## Table of mean nearest-neighbour distance and density for crystals that contain nitrogen

PBEsol calculations in VASP give the mean nearest-neighbour distance and density of the 9 crystals that contain nitrogen listed here.

```
crystal,structure,mean nearest-neighbour distance (Å),density (g/cm³)
YSc3Ga2N6,Cm,2.0182,4.62
Ba3FeN3,P6_3/m,2.1878,5.53
ScGaN2,I4_1/amd,2.0651,5.67
ZrHfTi4N6,C2,2.1223,7.44
CrMoN2,P6_3/mmc,2.0497,8.28
GaAuBrN,R3m,2.3384,8.60
Hf2Ti2VN5,I4/mmm,2.0739,9.44
Mn6NiPtN2,P4/mmm,1.9959,10.04
Ta2N3,Pnma,2.1176,13.63
```

Here the density says little about the mean nearest-neighbour distance.